Calculations with PBE in GPAW give the bulk modulus, Poisson's ratio, Young's modulus and minimum direct gap of the 10 crystals of three elements collected in the table.

| crystal | bulk modulus (GPa) | Poisson's ratio | Young's modulus (GPa) | minimum direct gap (eV) |
|---|---|---|---|---|
| Al4AsP3 (P-4m2) | 78.65 | 0.2601 | 113 | 1.53 |
| Mg3Se2S (I-4m2) | 48.59 | 0.3415 | 46 | 2.70 |
| Ga3As2P (P3m1) | 67.64 | 0.2392 | 106 | 0.48 |
| K2TiF6 (P-3m1) | 27.57 | 0.3054 | 32 | 4.87 |
| CaLu2S4 (spinel) | 61.38 | 0.3856 | 42 | 2.61 |
| KYS2 (R-3m) | 42.77 | 0.2325 | 69 | 3.05 |
| NbTlC2 (P6_3mc) | 101.87 | 0.3503 | 91 | 0.48 |
| SrPbF4 (R-3m) | 65.72 | 0.3252 | 69 | 4.95 |
| ZnGeP2 (I-42d) | 75.25 | 0.2339 | 120 | 1.17 |
| TiSiC2 (R3m) | 180.21 | 0.3314 | 182 | 1.39 |

By and large, the minimum direct gap falls as the bulk modulus rises in this table, so that a higher bulk modulus usually means a smaller minimum direct gap. The tendency has exceptions. One is TiSiC2, which has a higher bulk modulus than Ga3As2P (180.21 GPa against 67.64 GPa) but a minimum direct gap of 1.39 eV, larger than the 0.48 eV of Ga3As2P.

Likewise, SrPbF4 and Mg3Se2S do not follow the pattern. The bulk modulus of SrPbF4 is higher than that of Mg3Se2S (65.72 GPa and 48.59 GPa respectively), whereas its minimum direct gap is larger (4.95 eV against 2.70 eV). Among the crystals listed, 3 contain phosphorus. Their minimum direct gap averages 1.06 eV, compared with 2.86 eV for the others.